Computed substitution energy and change in volume per atom for germanium-doped crystals

Listed below are the substitution energy and change in volume per atom of 14 germanium-doped crystals. All values were calculated with PBEsol in GPAW.

| crystal | crystal structure | defect | substitution energy (eV) | change in volume (%) |
|---|---|---|---|---|
| TaSi2 | P6_222 | Ge-doped, cell of 27 atoms | 0.5 | 0.572 |
| Cu3Sn | P6_3/mmc | Ge-doped, cell of 24 atoms | 0.1 | -1.758 |
| ZrCuSiAs | P4/nmm | Ge-doped, cell of 32 atoms | 0.4 | -0.197 |
| MgZnAl4S8 | F-43m | Ge-doped, cell of 28 atoms | 2.5 | 0.965 |
| Ga3AlAs4 | P-4m2 | Ge-doped, +1% biaxial strain in the (001) plane, cell of 32 atoms | 1.2 | 0.413 |
| TiAl4Cu | I4/mmm | Ge-doped, cell of 24 atoms | -0.8 | -0.705 |
| AlGaAg2Se4 | I-4 | Ge-doped, cell of 32 atoms | 1.5 | 0.892 |
| Ga2InAs3 | Imm2 | Ge-doped, cell of 30 atoms | 1.1 | 0.037 |
| RuSi | CsCl type | Ge-doped, cell of 32 atoms | 0.8 | 0.582 |
| SiSn | zinc blende | Ge-doped, cell of 32 atoms | -0.1 | -1.350 |
| Na3P | P6_3/mmc | Ge-doped, cell of 24 atoms | 1.7 | 2.971 |
| KGa3 | F222 | Ge-doped, cell of 24 atoms | 0.6 | 0.263 |
| AlGa2As3 | I-4m2 | Ge-doped, −1.2% biaxial strain in the (001) plane, cell of 30 atoms | 1.4 | 0.789 |
| TiNbAlC | P-6m2 | Ge-doped, cell of 32 atoms | -0.5 | -0.559 |

Of all entries, Ge-doped Na3P has the largest change in volume per atom and Ge-doped Cu3Sn the smallest change in volume per atom, with 2.971 % and -1.758 %. In general, the change in volume per atom is larger for crystals whose substitution energy is higher. Ge-doped Ga2InAs3 runs against this tendency: its substitution energy is higher than that of Ge-doped TaSi2 (1.1 eV vs. 0.5 eV), but its change in volume per atom is smaller (0.037 % vs. 0.572 %). The 3 crystals that contain copper have a mean change in volume per atom of -0.887 %, the others one of 0.507 %.